**Table: electron affinity, minimum direct gap and ionisation energy of films that contain arsenic**

The table lists electron affinity, minimum direct gap and ionisation energy for 10 films that contain arsenic. All values were calculated with MS2 in GPAW. The structures used here come from an earlier relaxation with PBEsol.

<table>
<tr><th>crystal</th><th>crystal structure</th><th>film</th><th>electron affinity (eV)</th><th>minimum direct gap (eV)</th><th>ionisation energy (eV)</th></tr>
<tr><td>AlGaInAs3(11-20)</td><td>P3m1</td><td>8.2 Å</td><td>4.039</td><td>1.596</td><td>5.3</td></tr>
<tr><td>GaAs(110)</td><td>–</td><td>8 Å, As at the surface</td><td>4.033</td><td>1.611</td><td>5.2</td></tr>
<tr><td>AlGa2As2N(100)</td><td>I-4m2</td><td>3.7 Å</td><td>4.355</td><td>0.630</td><td>5.0</td></tr>
<tr><td>InAs(110)</td><td>zinc blende</td><td>8.6 Å</td><td>3.986</td><td>1.065</td><td>5.1</td></tr>
<tr><td>Ga3AsP2(100)</td><td>I-4m2</td><td>3.9 Å</td><td>3.501</td><td>2.000</td><td>5.5</td></tr>
<tr><td>Ga3SbAsP(11-20)</td><td>P3m1</td><td>8.1 Å</td><td>4.078</td><td>1.385</td><td>5.1</td></tr>
<tr><td>GaIn3As2P2(010)</td><td>Cm</td><td>6.2 Å</td><td>4.699</td><td>0.854</td><td>5.2</td></tr>
<tr><td>AlGaAsP(010)</td><td>Pmc2_1</td><td>6.8 Å</td><td>3.970</td><td>1.654</td><td>5.4</td></tr>
<tr><td>GaAlAs2(010)</td><td>Cm</td><td>4.0 Å</td><td>3.703</td><td>2.175</td><td>5.6</td></tr>
<tr><td>In3SbAs2(11-20)</td><td>P3m1</td><td>6.6 Å</td><td>4.582</td><td>0.636</td><td>4.9</td></tr>
</table>

Sort the crystals by minimum direct gap. The ionisation energy then mostly rises along the list. So a larger minimum direct gap tends to go with a higher ionisation energy. Compare Ga3SbAsP(11-20) with GaIn3As2P2(010). Ga3SbAsP(11-20) has the larger minimum direct gap: 1.385 eV against 0.854 eV. Its ionisation energy is lower, though: 5.1 eV against 5.2 eV. The mean minimum direct gap is 1.038 eV for the 4 crystals that contain indium, and 1.576 eV for the others. The minimum direct gap ranges from 0.630 eV for AlGa2As2N(100) to 2.175 eV for GaAlAs2(010).